### Crystals that contain nickel: bulk modulus, Poisson's ratio and Debye temperature

Below are calculated values of the bulk modulus, Poisson's ratio and Debye temperature for 16 crystals that contain nickel. The method throughout was SevenNet-l3i5, run in SevenNet 0.13.0.

```
crystal          structure  bulk modulus (GPa)  Poisson's ratio  elastic Debye temperature (K)
FeCoNi6             P4/mmm               202.0           0.3157                            464
Hf2NiRu            Heusler               178.8           0.4233                            199
ZnNiAgPd                Cm               128.5           0.3687                            269
NiPd                 Fd-3m               160.5           0.3309                            344
CoNi2WSi8             P2/m               143.9           0.4091                            307
Fe3CoNi5Pt3           Pmm2               198.2           0.3462                            340
Fe3Co3Ni4Pd2            Cm               179.6           0.3207                            410
Co6NiPd               Pmm2               186.7           0.3246                            416
CoNi3           Cu3Au type               239.6           0.3117                            510
Mn3Zn4Ni              Cmmm               124.5           0.3464                            335
VNiAs         half-Heusler               116.6           0.4083                            250
HfNiO3                 R-3               166.7           0.3377                            402
NiF2                rutile               118.0           0.3475                            435
FeCoNi                Imm2               219.3           0.3611                            418
Al8Ni5Cu2Ir           Cmmm               156.5           0.4049                            313
FeNiPdPt              Pmmm               171.7           0.3432                            305
```

The Debye temperature is highest for CoNi3 (510 K) and lowest for Hf2NiRu (199 K). Poisson's ratio and Debye temperature broadly run against each other here: a higher Poisson's ratio usually comes with a lower Debye temperature.

Compare NiF2 and NiPd. Although NiF2 has the higher Poisson's ratio (0.3475, with 0.3309 for NiPd), its Debye temperature is higher, at 435 K against 344 K. Poisson's ratio hardly separates NiF2 from FeNiPdPt (0.3475 and 0.3432), whereas Debye temperature does so clearly (435 K and 305 K).